# Net spin moments per atom in a set of crystals that contain oxygen

For 8 crystals that contain oxygen, the net spin moments per atom were obtained from PBE calculations carried out with SIESTA 5.4.2, and the results are collected in the following table. The crystal structures used in these calculations had previously been relaxed with LDA. The mean atomic mass is not a result of the calculations but follows directly from the chemical formula.

\begin{tabular}{lrrr}
\hline
crystal & structure & mean atomic mass (u) & net moment per atom (μB) \\
\hline
BaCoO2 & P3\_121 & 57.1 & 0.75 \\
BaFeO3 & cubic perovskite & 48.2 & 0.71 \\
CaCdNi4O8 & F-43m & 36.8 & 0.28 \\
RbCr2O6 & Fd-3m & 31.7 & 0.11 \\
RbMo2O6 & Fd-3m & 41.5 & 0.10 \\
HfTi2VO8 & Cmmm & 37.8 & 0.08 \\
Fe2SiO4 & Fmm2 & 29.1 & 0.00 \\
FeO & I-4m2 & 35.9 & 0.00 \\
\hline
\end{tabular}

As a rule, those crystals whose mean atomic mass is higher also have a net spin moment per atom that is larger. Not every pair follows the trend. RbMo2O6, whose mean atomic mass is higher than that of CaCdNi4O8 (41.5 u versus 36.8 u), has a net spin moment per atom of 0.10 μB, which is smaller than the 0.28 μB found for CaCdNi4O8.